## Calculated exciton binding energy and refractive index at 589 nm with excitons across crystals of four elements

Calculations with G0W0+BSE in VASP supplied the exciton binding energy and refractive index at 589 nm with excitons shown here for 17 crystals of four elements. Prior to these calculations, HSE06 was used to relax the structures. Values of mean atomic mass follow from the formula alone.

```
crystal,mean atomic mass (u),binding energy of the lowest direct exciton (eV),"refractive index at 589 nm, with excitons"
NaLi3C2O6 (P-3m1),14,1.946,1.569
NaLiCO3 (P6_3/mmc),15,1.651,1.536
Li8SiSnO8 (Amm2),18,1.405,1.698
Li8TiSnO8 (Amm2),19,1.512,1.775
Li8ZrSnO8 (Amm2),22,1.376,1.788
Ca2Ti2SO5 (Fmm2),29,0.774,2.107
Sc3Al3WO12 (R3),31,1.239,2.158
Zr2TiSiO8 (Cmm2),32,0.802,2.179
Zr2TiGeO8 (Cmm2),36,0.594,2.200
Sc3Ga3WO12 (R3),38,1.024,2.250
Zr2HfTiO8 (Cmm2),45,0.702,2.196
Sr2HfTiO6 (I4/m),50,0.529,2.200
Ba2ZrTiO6 (P4mm),51,0.621,2.246
ZrHf2TiO8 (C2/m),52,0.585,2.172
Ba2TiSnO6 (P4mm),54,0.855,2.194
Ba2HfTiO6 (P4mm),60,0.659,2.214
BaSnPbO4 (Cmc2_1),75,0.611,2.307
```

BaSnPbO4 has the highest refractive index at 589 nm with excitons in the table, at 2.307, and NaLiCO3 the lowest, at 1.536. In general, a higher mean atomic mass goes with a higher refractive index at 589 nm with excitons in this table. Consider Ba2TiSnO6 and Sc3Ga3WO12. Although the mean atomic mass of Ba2TiSnO6 is higher (54 u against 38 u), its refractive index at 589 nm with excitons is lower: 2.194 against 2.250. Mean refractive index at 589 nm with excitons: 1.673 for the 5 crystals that contain lithium, 2.202 for the others.